# Calculated maximum shift of a host atom and outward shift of the neighbours of point defects in crystals that contain selenium

The following table summarises maximum shift of a host atom and outward shift of the neighbours for 18 point defects in crystals that contain selenium. The values were computed in LAMMPS 22 Jul 2025 at the Stillinger-Weber level.

```
crystal,crystal structure,defect,max. shift of a host atom (Å),mean outward shift of neighbours (Å)
Zn6TeSeS4,P3m1,"Te-on-S antisite (site 4 of 4), cell of 36 atoms",0.2,0.21
Zn4Te2SeS,P3m1,"Zn vacancy (next to 3 S and 1 Te), cell of 31 atoms",0.3,0.21
Cd4Te2SeS,R3m,"Te-on-S antisite, cell of 32 atoms",0.2,0.16
Zn5Te3Se2,R3m,"Te-on-Se antisite (site 1 of 2), cell of 30 atoms",0.1,0.13
ZnHgTeSe,R3m,"Te-on-Se antisite, cell of 28 atoms",0.1,0.12
Cd4TeSe2S,Pm,"Te-on-Se antisite (site 2 of 2), −1% biaxial strain in the (001) plane, cell of 32 atoms",0.1,0.12
Zn4SeS3,P-43m,"Se-on-S antisite, cell of 32 atoms",0.1,0.07
Zn3Se2S,P6_3mc,"Zn vacancy (next to 3 S and 1 Se), cell of 35 atoms",0.1,0.07
Zn6TeSe3S2,Pm,"S vacancy (site 2 of 2), cell of 23 atoms",0.1,0.06
Cd5SeS4,R3m,"Se-on-S antisite (site 2 of 4), cell of 30 atoms",0.1,0.06
Cd3Hg3Se4S2,P3m1,"Hg vacancy (site 1 of 3), cell of 35 atoms",0.1,0.05
Cd4SeS3,Pmm2,"Cd vacancy (next to 4 S), cell of 31 atoms",0.0,0.02
Cd6Se5S,Cm,"Cd vacancy (site 4 of 6), cell of 23 atoms",0.0,0.01
CdHgTeSe,P3m1,"Hg-on-Cd antisite, cell of 36 atoms",0.0,0.00
Mo3Se2S4,–,"S-on-Se antisite (site 2 of 2), sheet, cell of 27 atoms",0.0,-0.02
Cd3SeS2,Cm,"Se vacancy (site 1 of 2), cell of 35 atoms",0.1,-0.04
ZnCd2TeSe2,P3m1,"Zn-on-Te antisite, cell of 24 atoms",0.1,-0.06
Cd3HgTe2Se2,P3m1,"Te vacancy (next to 1 Cd and 3 Hg), cell of 31 atoms",0.1,-0.06
```

- The outward shift of the neighbours and the maximum shift of a host atom tend to rise together, with a larger outward shift of the neighbours usually accompanied by a larger maximum shift of a host atom.
- The tendency does not hold for the Cd vacancy in Cd4SeS3 compared with the Zn-on-Te antisite in ZnCd2TeSe2. With outward shift of the neighbours values of 0.02 Å and -0.06 Å, their maximum shifts of a host atom are 0.0 Å and 0.1 Å, so the maximum shift of a host atom of the Cd vacancy in Cd4SeS3 is smaller.
- A further exception is found for the Cd vacancy in Cd6Se5S and the Te vacancy in Cd3HgTe2Se2: the Cd vacancy in Cd6Se5S has the larger outward shift of the neighbours (0.01 Å against -0.06 Å), yet its maximum shift of a host atom is smaller (0.0 Å against 0.1 Å).
- A mean outward shift of the neighbours of 0.03 Å is obtained for the 10 crystals that contain cadmium, compared with 0.11 Å for the rest.